Crystals of two elements: degree of spin polarisation near the Fermi level and degree of spin polarisation near the Fermi level

Using PBEsol in the unnamed code, the degree of spin polarisation near the Fermi level and degree of spin polarisation near the Fermi level were calculated for 6 crystals of two elements, and these values make up the table below.

| crystal | degree of spin polarisation (%) | degree of spin polarisation (%) |
|---|---|---|
| Fe2O3 (R-3c) | 99.0 | 100.00 |
| Co4N (Pm-3m) | 78.5 | 81.98 |
| Mn4N (Pm-3m) | 59.3 | 62.93 |
| Co3Se4 (C2/m) | 10.5 | 16.56 |
| CoRh (Amm2) | 14.3 | 11.40 |
| GdCu5 (P6/mmm) | 2.9 | 7.81 |

The two ends of the range of degree of spin polarisation near the Fermi level are Fe2O3, with the highest degree of spin polarisation near the Fermi level of 100.00 %, and GdCu5, with the lowest degree of spin polarisation near the Fermi level of 7.81 %. In most cases, the crystals with a higher degree of spin polarisation near the Fermi level are also the ones whose degree of spin polarisation near the Fermi level is higher, so the two properties tend to rise together. An example that breaks the trend is Co3Se4, whose degree of spin polarisation near the Fermi level of 16.56 % is higher than the 11.40 % of CoRh, but whose degree of spin polarisation near the Fermi level of 10.5 % is lower than the 14.3 % of CoRh.